For 10 crystals of space group R3m, we collect here the formation energy and mean nearest-neighbour distance as obtained from PBE calculations carried out in VASP 6.6.1.

```
crystal	formation energy (eV/atom)	mean nearest-neighbour distance (Å)
ZnSnBiSb	0.11	2.9514
Cd2AgAuSb2	-0.06	2.8883
In5SbAs4	-0.20	2.6942
Hf4SeS7	-1.54	2.5646
GaInAs2	-0.27	2.5390
ZnCdSe2	-0.64	2.5363
AlSbP2	-0.09	2.4404
ZnS	-0.80	2.3575
Al4SbAs2N	-0.25	2.2965
Si12SnPbC2	0.34	2.1812
```

Within this table, the formation energy and the mean nearest-neighbour distance show no clear relation to each other. If we separate the 5 crystals that contain antimony from the rest, their mean formation energy is -0.10 eV/atom, against -0.58 eV/atom for the others.